The density of states near the Fermi level, surface energy and work function in the following table were computed in VASP with PBEsol, for 9 films with (110) faces that contain titanium.

```
crystal         crystal structure    film  DOS within 0.2 eV of the Fermi level (states/eV per atom)  surface energy (J/m²)  work function (eV)
Ti5Te2Se2(110)               C2/m  13.4 Å                                                        1.0                    1.4                3.59
HfTiNbN3(110)                I4mm   4.4 Å                                                        0.5                    1.5                2.94
Hf2TiC2O(110)              I4/mmm   6.8 Å                                                        0.3                    1.6                3.20
Ti3Sn(110)                  Fm-3m   9.2 Å                                                        1.2                    1.6                3.71
Ti2Al3Co(110)                P4mm   8.2 Å                                                        0.9                    1.8                4.20
Ti(110)                       fcc  12.9 Å                                                        1.6                    2.1                3.39
Ti4CuAg(110)               P4/mmm   6.2 Å                                                        1.8                    2.1                3.99
Ti2C(110)                   Fd-3m   6.4 Å                                                        0.8                    2.2                3.87
TiMo(110)               CsCl type   4.4 Å                                                        1.5                    2.4                4.55
```

The lowest surface energy belongs to Ti5Te2Se2(110), at 1.4 J/m². The highest belongs to TiMo(110), at 2.4 J/m². Crystals with a larger work function mostly have a higher surface energy as well. Ti5Te2Se2(110) and Hf2TiC2O(110) go against this. The work function of Ti5Te2Se2(110) is larger (3.59 eV against 3.20 eV), but its surface energy is lower than that of Hf2TiC2O(110) (1.4 J/m² against 1.6 J/m²).